### Results for crystals of space group P3m1: mean nearest-neighbour distance and shear modulus

This entry gives the calculated mean nearest-neighbour distance and shear modulus for 13 crystals of space group P3m1, obtained with LDA in VASP.

| crystal | mean nearest-neighbour distance (Å) | shear modulus (GPa) |
|---|---|---|
| TiSi3C4 | 1.89 | 101.30 |
| GaAlN2 | 1.90 | 117.14 |
| LuInN2 | 2.15 | 40.84 |
| B6Sb5P | 2.17 | 93.22 |
| GaBSb2 | 2.36 | 44.73 |
| SiGe | 2.37 | 56.86 |
| Al3As2P | 2.40 | 42.79 |
| Ga3SbAsP | 2.41 | 40.99 |
| Al6SbAs5 | 2.46 | 38.36 |
| Ga3SbAs2 | 2.46 | 37.78 |
| MgCdPI | 2.54 | 8.32 |
| Mg3Te2Se | 2.65 | 13.01 |
| Al2InSb3 | 2.67 | 26.90 |

In most pairs of crystals, the one with the larger mean nearest-neighbour distance has the lower shear modulus. Compared with LuInN2, SiGe has a larger mean nearest-neighbour distance (2.37 Å against 2.15 Å) and still a shear modulus that is higher (56.86 GPa against 40.84 GPa). The mean nearest-neighbour distance hardly differs between LuInN2 and B6Sb5P, at 2.15 Å and 2.17 Å, while the shear modulus differs clearly, at 40.84 GPa and 93.22 GPa.